# Table of band gaps for crystals of space group Pm

Please find below the band gaps of 10 crystals of space group Pm, which I calculated with TPSS in Quantum ESPRESSO. The crystal structures had been relaxed beforehand with r2SCAN. The mean atomic mass in the table is not a result of the calculations. It follows directly from the formula.

```
crystal,mean atomic mass (u),band gap (eV)
Sr2CaMgC4O12,24.0,4.842
TaNbP2O10,35.4,2.260
RbAuH2S2,58.1,1.352
NaAuH2S2,47.7,1.286
YScBN3,31.1,1.005
LiAuH2S2,45.0,0.875
Ni2PtRuSi4,65.7,0.000
Zr3TiSi4,54.2,0.000
HfTi3Si4,54.3,0.000
Al5CuPt2,73.6,0.000
```

There is a general tendency for the band gap to be smaller where the mean atomic mass is higher. For RbAuH2S2 and LiAuH2S2 the tendency is reversed. The mean atomic mass is 58.1 u for RbAuH2S2 and 45.0 u for LiAuH2S2, while the band gap is 1.352 eV and 0.875 eV, so that the band gap of RbAuH2S2 is larger despite its higher mean atomic mass. The mean band gap is 0.000 eV for the 3 crystals that contain silicon, against 1.660 eV for the rest. Please bear in mind that some of these crystals exist only on paper, and calculations of this kind cannot show whether all of them can be made.